Computed transverse speed of sound and minimum optical phonon frequency of selected crystals of space group Cm that contain nitrogen

The following values of the transverse speed of sound and minimum optical phonon frequency refer to 16 crystals of space group Cm that contain nitrogen and were obtained from PET-MAD-S 1.6 calculations performed with UPET 0.3.1.

| crystal | transverse speed of sound (km/s) | min. optical phonon at Γ (cm⁻¹) |
|---|---|---|
| AlInSbN | 2.08 | 30.6 |
| Ga2BiN3 | 2.69 | 75.1 |
| YGa2N3 | 3.10 | 89.6 |
| Y5GaN6 | 3.18 | 61.8 |
| HfNbN2 | 3.42 | 99.0 |
| GaIn4BN6 | 3.50 | 107.1 |
| AlGa2In3N6 | 3.57 | 93.0 |
| Al2GaSbN2 | 3.65 | 109.7 |
| Hf2Nb3CN4 | 3.65 | 107.8 |
| Zr3Hf2TiN6 | 3.84 | 101.6 |
| Sc5GaN6 | 4.02 | 72.5 |
| Al2GaIn2N5 | 4.07 | 94.4 |
| HfNb2MoN4 | 4.12 | 137.9 |
| Al2Ga3InN6 | 4.35 | 113.3 |
| TaNb5N6 | 4.81 | 148.4 |
| HfTi5C3N3 | 5.13 | 144.7 |

At the upper end of the minimum optical phonon frequency values stands TaNb5N6, with 148.4 cm⁻¹. At the lower end stands AlInSbN, with 30.6 cm⁻¹. For most pairs of crystals in the table, the one with the higher minimum optical phonon frequency also has the higher transverse speed of sound. HfNbN2 and Sc5GaN6 illustrate that the relation is not strict: HfNbN2 has the higher minimum optical phonon frequency of the two (99.0 cm⁻¹ against 72.5 cm⁻¹), yet the lower transverse speed of sound (3.42 km/s against 4.02 km/s). Separating the 4 crystals that contain niobium from the others gives mean minimum optical phonon frequency values of 123.3 cm⁻¹ and 91.1 cm⁻¹ respectively.